For each of 6 point defects in crystals that contain calcium, the table gives the substitution energy and change in volume per atom as calculated with MACE-MPA-0 in MACE 0.3.16.

| crystal | crystal structure | defect | substitution energy (eV) | change in volume (%) |
|---|---|---|---|---|
| SrCaOsH6 | F-43m | Ru-doped, cell of 36 atoms | -0.151 | -0.099 |
| CaN2 | I4/mmm | B-doped, cell of 24 atoms | 0.259 | 2.226 |
| CaCuO2 | P4/mmm | Sr-doped, cell of 32 atoms | 0.351 | 1.509 |
| CaAl2O4 | P2_1/m | Ti-doped, cell of 56 atoms | 0.576 | 1.202 |
| CaPd2 | cubic Laves | Ni-doped, cell of 24 atoms | 0.633 | -1.111 |
| CaBe2Ge2 | P4/nmm | Zr-doped, cell of 40 atoms | 0.682 | -1.478 |

Values of substitution energy range from -0.151 eV for Ru-doped SrCaOsH6 to 0.682 eV for Zr-doped CaBe2Ge2. The substitution energy and the change in volume per atom broadly run in opposite directions: crystals with a higher substitution energy generally have a smaller change in volume per atom. For Sr-doped CaCuO2 and Ru-doped SrCaOsH6 the order is different: Sr-doped CaCuO2 has the higher substitution energy (0.351 eV versus -0.151 eV), while its change in volume per atom (1.509 %) is larger than that of Ru-doped SrCaOsH6 (-0.099 %). Defect energies are for neutral defects, with atoms exchanged with the pure elements.